### Computed mean nearest-neighbour distance and formation energy of crystals that contain titanium

The table lists the mean nearest-neighbour distance and formation energy of 16 crystals that contain titanium, calculated with MACE-MPA-0 in MACE. We obtain the mean atomic mass from the formula, not from the calculations.

```
crystal             structure  mean nearest-neighbour distance (Å)  formation energy (eV/atom)  mean atomic mass (u)
Ti2SiGeO8                 I-4                                 1.77                       −2.62                  27.0
ScTi3N4                  Cmmm                                 2.14                       −1.82                  30.6
Ca2Ti2S3O3               Fmm2                                 2.12                       −2.40                  32.0
Ti2AlN               P6_3/mmc                                 2.27                       −1.20                  34.2
ZrTiZn2O6                C2/m                                 1.96                       −2.57                  36.6
TiBeCo2               Heusler                                 2.42                       −0.40                  43.7
LaTiO3       cubic perovskite                                 2.14                       −3.34                  47.0
TiTaAl6                  C2/m                                 2.67                       −0.37                  48.8
NaTi2SbC               P4/mmm                                 2.34                       −0.17                  50.5
Sr2TiPtO6                I4/m                                 2.11                       −2.48                  51.4
Ti3Co3SiGe2             P-62c                                 2.43                       −0.67                  54.9
TiNi3                P6_3/mmc                                 2.52                       −0.47                  56.0
HfTiNbN3                 Cmcm                                 2.19                       −1.51                  60.2
ZrTiSe4                 P-4m2                                 2.64                       −0.89                  75.8
TiW3Si5                    Cm                                 2.55                       −0.31                  82.2
Ti2CuAu                  P4mm                                 2.69                       −0.30                  89.1
```

The table shows a tendency for the mean nearest-neighbour distance to increase with the formation energy. NaTi2SbC breaks the pattern relative to ZrTiSe4. Its formation energy is higher (−0.17 eV/atom against −0.89 eV/atom), and still its mean nearest-neighbour distance is smaller (2.34 Å against 2.64 Å).